### Table of calculated Poisson's ratio, density and Young's modulus for crystals that contain tellurium

The table lists the calculated Poisson's ratio, density and Young's modulus of 20 crystals that contain tellurium. All values were obtained with PBE in VASP.

| crystal | structure | Poisson's ratio | density (g/cm³) | Young's modulus (GPa) |
|---|---|---|---|---|
| RuTeSe | Pmn2_1 | 0.24 | 8.1 | 179 |
| Pb4Te3S | Pm-3m | 0.25 | 7.7 | 62 |
| SnPb3Te4 | Pm-3m | 0.24 | 7.5 | 62 |
| CdPbTe2 | R-3m | 0.32 | 7.5 | 46 |
| Hg4Te2SeS | P3m1 | 0.35 | 7.4 | 33 |
| Hg4TeSeS2 | P3m1 | 0.36 | 7.3 | 36 |
| CdHg4Te5 | I-4m2 | 0.33 | 7.0 | 34 |
| YPbPTe | P4/mmm | 0.26 | 6.5 | 86 |
| ZnCdHg2Te4 | Pmm2 | 0.32 | 6.5 | 38 |
| ZnHgTeS | R3m | 0.32 | 6.3 | 51 |
| GeTe | rock salt | 0.17 | 6.1 | 97 |
| ScCuTe2 | P3m1 | 0.32 | 5.7 | 61 |
| MgHgTeSe | P3m1 | 0.34 | 5.6 | 36 |
| Cd3Te2Se | P3m1 | 0.34 | 5.5 | 37 |
| ZnCd3Te2Se2 | Cm | 0.33 | 5.4 | 42 |
| ZnTe | wurtzite | 0.28 | 5.4 | 57 |
| Zn3Cd2TeSe4 | Imm2 | 0.32 | 5.3 | 53 |
| MgZn3Te2S2 | P3m1 | 0.30 | 4.4 | 60 |
| Mg2Cd2TeS3 | P3m1 | 0.34 | 3.9 | 44 |
| BaTeCNCl | P2_1/m | 0.27 | 3.8 | 21 |

The Poisson's ratios and Young's moduli in the table are broadly anticorrelated: crystals with a higher Poisson's ratio mostly show a lower Young's modulus. One deviation from the trend is found when Mg2Cd2TeS3 is compared with BaTeCNCl: with a higher Poisson's ratio (0.34 against 0.27), Mg2Cd2TeS3 nevertheless has a Young's modulus that is higher (44 GPa against 21 GPa). Averaged over the 6 crystals that contain mercury, the Poisson's ratio is 0.34. For the other crystals, the average is 0.28.